The table below lists maximum atomic spin moment and density of states near the Fermi level for 7 point defects in crystals that contain niobium, calculated with PBEsol in CP2K 2026.2.

| crystal | crystal structure | defect | max. spin moment of an atom (μB) | DOS within 0.4 eV of the Fermi level (states/eV per atom) |
|---|---|---|---|---|
| TiNbPb2O6 | P4/mmm | Ti-on-Pb antisite, cell of 30 atoms | 1.03 | 0.3 |
| Nb4VSe8 | P6_3/mmc | V-on-Nb antisite (site 2 of 2), cell of 26 atoms | 2.11 | 0.4 |
| Nb3ReSe8 | – | Ta-doped, sheet, cell of 36 atoms | 0.00 | 0.4 |
| TaNbAl12Mo2 | Pmmm | 8.33% Ni | 0.00 | 0.4 |
| NbAlCo2 | Heusler | Ir-doped, cell of 32 atoms | 1.14 | 0.4 |
| Nb5C2N3 | P-6m2 | 20% Ti | 0.00 | 0.5 |
| Nb3VC2N2 | P3m1 | 25% Cl | 1.29 | 0.6 |

In this table the density of states near the Fermi level and the maximum atomic spin moment show no clear relation.